Take 8 crystals of three elements. Their elastic constant C12, shear modulus and minimum direct gap were worked out with PBEsol in VASP 6.6.1, and that is what the table shows.

```
crystal                C12 (GPa)  shear modulus (GPa)  minimum direct gap (eV)
In4AsP3 (P3m1)             46.90                   30                     0.27
CdPb3Se4 (R-3m)            41.89                   24                     0.33
YPdSb (half-Heusler)       68.91                   49                     1.08
BaHfN2 (P4/nmm)           128.01                   43                     1.12
HfPtGe (half-Heusler)     135.16                   66                     1.35
K6SeS2 (I4/mmm)            14.35                   10                     2.25
LiYS2 (R-3m)               33.06                   33                     2.80
H4BrN (P-43m)              14.49                   13                     4.25
```

- Of all the crystals here, the elastic constant C12 is highest for HfPtGe (135.16 GPa) and lowest for K6SeS2 (14.35 GPa).
- There is a tendency here: where the shear modulus is higher, the elastic constant C12 is usually higher too.
- Compare YPdSb with BaHfN2. The shear modulus is higher for YPdSb (49 GPa against 43 GPa), but the elastic constant C12 of YPdSb is lower (68.91 GPa against 128.01 GPa).